This table reports calculated surface energy and electron affinity for 13 films with (010) faces. The calculations were made with PBEsol in VASP.

\begin{tabular}{lrrrr}
\hline
crystal & crystal structure & film & surface energy (J/m²) & electron affinity (eV) \\
\hline
GaIn4As4P(010) & Imm2 & 6.3 Å & 0.63 & 4.723 \\
SiC(010) & Cm & 5.9 Å & 1.00 & 4.638 \\
MgCd2Te3(010) & Imm2 & 20.6 Å & 0.27 & 4.074 \\
CdAs(010) & Pbca & 7.8 Å & 0.53 & 3.932 \\
Al2O3(010) & Pbcn & 4.8 Å & 2.11 & 3.876 \\
RbHfAgTe3(010) & P2\_1/m & 12.5 Å & 0.34 & 3.732 \\
AlIn4As2P3(010) & Cm & 4.2 Å & 0.56 & 3.704 \\
AlIn4Sb2P3(010) & R3m & 4.3 Å & 0.46 & 3.666 \\
ScInN2(010) & Cm & 8.9 Å & 1.53 & 3.284 \\
Mg3Zn2O5(010) & Immm & 4.2 Å & 0.90 & 2.868 \\
MgCd2C3N6(010) & C2/m & 5.2 Å & 0.54 & 2.800 \\
BaSrZn2S2O2(010) & Amm2 & 3.9 Å & 0.55 & 2.378 \\
HfO2(010) & P2\_12\_12 & 10.3 Å & 2.95 & 1.732 \\
\hline
\end{tabular}

The surface energy ranges from 0.27 J/m² for MgCd2Te3(010) to 2.95 J/m² for HfO2(010). I find no clear connection between the electron affinity and the surface energy of these crystals. Crystals that contain oxygen, of which there are 4, average 1.63 J/m² in surface energy, while the others average 0.65 J/m².